**Values of formation energy, lattice parameter a and Poisson's ratio in crystals of space group P3m1 that contain carbon**

The table below lists the formation energy, lattice parameter a and Poisson's ratio of 9 crystals of space group P3m1 that contain carbon, all calculated with SevenNet-l3i5 in SevenNet 0.13.0.

```
crystal,formation energy (eV/atom),a (Å),Poisson's ratio
Ti3Ta3Al2C4,-0.75,3.104,0.296
Ti3Nb3Al2C4,-0.72,3.117,0.293
Ti3V3Al2C4,-0.69,3.020,0.284
ZrNbC,-0.58,3.250,0.314
TaWC,-0.29,3.135,0.342
CrWCN,-0.19,2.842,0.354
TaMoAsC,-0.18,3.092,0.327
NbVSi3C5,-0.05,3.129,0.342
NbGeC2,0.27,3.329,0.332
```

The Poisson's ratio ranges from 0.284 for Ti3V3Al2C4 to 0.354 for CrWCN. On the whole, the formation energy rises with the Poisson's ratio. One exception is given by CrWCN and NbGeC2: the Poisson's ratio is higher for CrWCN (0.354) than for NbGeC2 (0.332), while the formation energy is lower for CrWCN (-0.19 eV/atom) than for NbGeC2 (0.27 eV/atom). The mean Poisson's ratio is 0.291 among the 3 entries that contain titanium and 0.335 among those that do not.